Band gap and mean nearest-neighbour distance of crystals of space group R-3m

We calculated the band gap and mean nearest-neighbour distance of 11 crystals of space group R-3m with r2SCAN+D3(BJ), using VASP, and the results are collected in the following table. The mean atomic mass was obtained from the formula and not from the calculations.

\begin{tabular}{lrrr}
\hline
crystal & band gap (eV) & mean atomic mass (u) & mean nearest-neighbour distance (Å) \\
\hline
BP & 1.0 & 20.9 & 1.8595 \\
LaAgO2 & 3.3 & 69.7 & 2.1304 \\
CsNaF2 & 6.2 & 48.5 & 2.5519 \\
ZnBr2 & 3.7 & 75.1 & 2.6104 \\
BaTl2O2 & 2.0 & 115.6 & 2.6310 \\
CaLi4HgSn2 & 0.0 & 63.2 & 2.7849 \\
Sc2GeTe4 & 0.0 & 96.1 & 2.7999 \\
LaCl & 0.0 & 87.2 & 2.9101 \\
Bi & 0.0 & 209.0 & 3.0701 \\
In & 0.0 & 114.8 & 3.1494 \\
Ba2P & 0.0 & 101.9 & 3.1690 \\
\hline
\end{tabular}

The mean nearest-neighbour distance ranges from 1.8595 Å for BP to 3.1690 Å for Ba2P. Crystals with a larger mean nearest-neighbour distance tend to have a smaller band gap. One departure from the trend involves ZnBr2 and BP: ZnBr2 has the larger mean nearest-neighbour distance of the two (2.6104 Å versus 1.8595 Å) but the larger band gap (3.7 eV versus 1.0 eV).